Here we have 9 point defects in crystals that contain nickel, and for each of them the maximum atomic spin moment and density of states near the Fermi level as calculated with PBEsol. The calculations were run in VASP 6.6.1.

```
crystal      crystal structure                                             defect  max. spin moment of an atom (μB)  DOS within 0.4 eV of the Fermi level (states/eV per atom)
Al4CoNi3                P4/mmm  8.33% Pt, +1.5% biaxial strain in the (001) plane                              0.21                                                      0.535
FeNi                      Fmmm                                           6.25% Cu                              2.58                                                      0.965
Fe5Co4Ni                P4/mmm                                             20% Cu                              2.69                                                      0.857
MnFe2Co4Ni5               Pmmm                                           12.5% Cu                              2.71                                                      1.048
Fe2CoNi5                  Pmmm                         Cr-doped, cell of 32 atoms                              2.81                                                      0.911
FeNi3               Cu3Au type                         Be-doped, cell of 32 atoms                              2.85                                                      0.892
Ni5Pd2Pt                P4/mmm                                             25% Fe                              2.87                                                      1.333
CoNiPd                    P3m1                                           11.1% Mn                              3.25                                                      1.185
Mn2CoNi9                P4/mmm                          V-doped, cell of 48 atoms                              3.28                                                      1.144
```

The highest density of states near the Fermi level in the table belongs to Ni5Pd2Pt with 25% Fe, at 1.333 states/eV per atom, and the lowest to Al4CoNi3 with 8.33% Pt, at 0.535 states/eV per atom. The maximum atomic spin moment and the density of states near the Fermi level tend to move together. A larger maximum atomic spin moment usually comes with a higher density of states near the Fermi level, but not in every case.

The tendency does not always hold. For Be-doped FeNi3 the maximum atomic spin moment is 2.85 μB, for FeNi with 6.25% Cu it is 2.58 μB. The density of states near the Fermi level of Be-doped FeNi3 is 0.892 states/eV per atom, which is lower than the 0.965 states/eV per atom of FeNi with 6.25% Cu. Likewise, when we compare V-doped Mn2CoNi9 with Ni5Pd2Pt with 25% Fe, V-doped Mn2CoNi9 has the larger maximum atomic spin moment of the two, at 3.28 μB versus 2.87 μB, whereas its density of states near the Fermi level, 1.144 states/eV per atom, is lower than that of Ni5Pd2Pt with 25% Fe, which is 1.333 states/eV per atom. With maximum atomic spin moments of 2.85 μB and 2.87 μB, Be-doped FeNi3 and Ni5Pd2Pt with 25% Fe are nearly level, whereas their densities of states near the Fermi level of 0.892 states/eV per atom and 1.333 states/eV per atom are not.